### Table of minimum direct gaps for a set of crystals of two elements

Calculations with HSE06 in PySCF have now been completed for 11 crystals of two elements, and the table presents the resulting minimum direct gaps. Prior to these calculations, the crystal structures had been relaxed with PBE. The mean atomic mass is given by the composition and is therefore independent of the calculations reported here.

| crystal | mean atomic mass (u) | minimum direct gap (eV) |
|---|---|---|
| BaS (rock salt) | 84.7 | 3.4 |
| AlCl3 (R-3c) | 33.3 | 4.4 |
| RbF (rock salt) | 52.2 | 7.4 |
| RbI (rock salt) | 106.2 | 4.6 |
| AuBr (I4_1/amd) | 138.4 | 2.7 |
| LiF (rock salt) | 13.0 | 11.0 |
| CdF2 (fluorite) | 50.1 | 5.0 |
| SiSn (P3m1) | 73.4 | 0.8 |
| LiBr (rock salt) | 43.4 | 6.0 |
| LiCl (rock salt) | 21.2 | 7.5 |
| LiI (rock salt) | 66.9 | 5.1 |

Of the crystals in the table, LiF has the largest minimum direct gap, at 11.0 eV, and SiSn the smallest, at 0.8 eV. Crystals with a larger minimum direct gap tend to have a lower mean atomic mass, although the relation is not strict. RbF and AlCl3 form an exception: the larger minimum direct gap belongs to RbF (7.4 eV, compared with 4.4 eV), whereas its mean atomic mass (52.2 u) is higher than that of AlCl3 (33.3 u). The 3 crystals that contain fluorine have a mean minimum direct gap of 7.8 eV, compared with 4.3 eV for the others. Along LiF 11.0 eV, LiCl 7.5 eV, LiBr 6.0 eV, LiI 5.1 eV, where a single element descends its group, each step brings a decrease in the minimum direct gap.